# Films that contain chromium: surface energy and mean nearest-neighbour distance

The 11 films that contain chromium in the following table were each treated with MACE-MPA-0 in MACE, and the table shows the calculated surface energy and mean nearest-neighbour distance.

```
crystal           crystal structure    film  surface energy (J/m²)  mean nearest-neighbour distance (Å)
CrAgTe2(11-20)                  R3m   8.2 Å                    0.3                                 2.69
HfTiCrN3(010)                  Imm2   6.5 Å                    1.3                                 2.10
CrFeAs(100)                  P4/nmm   5.4 Å                    1.4                                 2.43
TiCrSe2(10-10)                P-3m1  12.7 Å                    0.5                                 2.58
Ta2CrSi6(001)                  C222   6.5 Å                    1.9                                 2.55
CrAgS2(11-20)                   R3m   7.1 Å                    0.5                                 2.32
Rb2KCrF6(110)                 Fm-3m   6.3 Å                    0.4                                 2.19
VCrAs2(010)                  Pmc2_1  12.3 Å                    1.7                                 2.40
CrMo3C2N2(11-20)              P-3m1   5.7 Å                    2.1                                 2.00
CrMo3N4(11-20)                P-6m2   7.0 Å                    2.0                                 2.03
MnCrTe2(11-20)                  R3m   4.4 Å                    0.3                                 2.71
```

- At the top of the range for mean nearest-neighbour distance is MnCrTe2(11-20), with 2.71 Å. At the bottom is CrMo3C2N2(11-20), with 2.00 Å.
- On the whole, the surface energy is lower where the mean nearest-neighbour distance is larger.
- Ta2CrSi6(001) and Rb2KCrF6(110) go against this tendency. The mean nearest-neighbour distance is larger for Ta2CrSi6(001) (2.55 Å) than for Rb2KCrF6(110) (2.19 Å), whereas the surface energy of Ta2CrSi6(001), 1.9 J/m², is higher than that of Rb2KCrF6(110), 0.4 J/m².